UPET calculations at the PET-MAD-S 1.6 level were carried out for 12 crystals of space group F-43m, and the resulting elastic constant C11, bulk modulus, formation energy and shear modulus are tabulated below.

```json
[
  {"crystal": "CaHfZnIr", "C11 (GPa)": 155.77, "bulk modulus (GPa)": 105.29, "formation energy (eV/atom)": -0.38, "shear modulus (GPa)": 26},
  {"crystal": "LuYMgOs", "C11 (GPa)": 129.79, "bulk modulus (GPa)": 83.81, "formation energy (eV/atom)": -0.22, "shear modulus (GPa)": 29},
  {"crystal": "ReTeS", "C11 (GPa)": 122.87, "bulk modulus (GPa)": 78.63, "formation energy (eV/atom)": -0.46, "shear modulus (GPa)": 41},
  {"crystal": "CsRbInAgI6", "C11 (GPa)": 44.71, "bulk modulus (GPa)": 23.26, "formation energy (eV/atom)": -1.17, "shear modulus (GPa)": 11},
  {"crystal": "CsKTeCl6", "C11 (GPa)": 19.64, "bulk modulus (GPa)": 12.76, "formation energy (eV/atom)": -1.50, "shear modulus (GPa)": 7},
  {"crystal": "GaW4Te8", "C11 (GPa)": 131.49, "bulk modulus (GPa)": 76.35, "formation energy (eV/atom)": -0.09, "shear modulus (GPa)": 43},
  {"crystal": "LiInPtSn", "C11 (GPa)": 98.28, "bulk modulus (GPa)": 90.21, "formation energy (eV/atom)": -0.49, "shear modulus (GPa)": 17},
  {"crystal": "KLaCd4", "C11 (GPa)": 70.48, "bulk modulus (GPa)": 40.11, "formation energy (eV/atom)": -0.18, "shear modulus (GPa)": 21},
  {"crystal": "NaInGeF6", "C11 (GPa)": 59.06, "bulk modulus (GPa)": 34.75, "formation energy (eV/atom)": -2.62, "shear modulus (GPa)": 13},
  {"crystal": "BaLaMg4", "C11 (GPa)": 54.79, "bulk modulus (GPa)": 30.77, "formation energy (eV/atom)": -0.11, "shear modulus (GPa)": 18},
  {"crystal": "LiTlGeF6", "C11 (GPa)": 36.01, "bulk modulus (GPa)": 35.75, "formation energy (eV/atom)": -2.67, "shear modulus (GPa)": 6},
  {"crystal": "HfTaAl4", "C11 (GPa)": 281.08, "bulk modulus (GPa)": 134.97, "formation energy (eV/atom)": -0.40, "shear modulus (GPa)": 108}
]
```

Among the crystals listed, GaW4Te8 has the highest formation energy, at -0.09 eV/atom, and LiTlGeF6 the lowest, at -2.67 eV/atom. Where the shear modulus is higher, the formation energy is, as a rule, higher too. This tendency is not followed by ReTeS and BaLaMg4. Although ReTeS has the higher shear modulus (41 GPa against 18 GPa), its formation energy is lower (-0.46 eV/atom against -0.11 eV/atom).